Computed change in volume per atom and substitution energy for a set of point defects in crystals that contain nitrogen

The table below summarises the change in volume per atom and substitution energy of 7 point defects in crystals that contain nitrogen. All values were obtained from PET-OMat-S calculations performed in UPET.

```
crystal,crystal structure,defect,change in volume (%),substitution energy (eV)
Ge2SiN4,Imma,"Al-doped, cell of 28 atoms",-0.2,-1.7
MoN,P6_3/mmc,"W-doped, cell of 32 atoms",0.1,0.2
Hf4N3,R3m,"Nb-doped, cell of 28 atoms",-0.7,0.8
GaN,wurtzite,"Ta-doped, +0.75% biaxial strain in the (0001) plane, cell of 36 atoms",1.0,1.3
ZnGaNO,Pca2_1,"Se-doped, cell of 32 atoms",5.1,1.6
Hf4C3N,Cmmm,"S-doped, cell of 32 atoms",2.8,1.9
ZrTi4N5,C2/m,"Pb-doped, cell of 30 atoms",4.8,8.1
```

The largest change in volume per atom in the table belongs to Se-doped ZnGaNO (5.1 %), and the smallest to Nb-doped Hf4N3 (-0.7 %). On the whole, the data show a positive tendency, with a higher substitution energy mostly found alongside a larger change in volume per atom. Al-doped Ge2SiN4 and Nb-doped Hf4N3 run counter to this tendency. The change in volume per atom of Al-doped Ge2SiN4 (-0.2 %) exceeds that of Nb-doped Hf4N3 (-0.7 %), whereas the substitution energy of Al-doped Ge2SiN4 (-1.7 eV) is lower than that of Nb-doped Hf4N3 (0.8 eV). The defects are neutral throughout, and the reported energies assume exchange of atoms with the pure elements.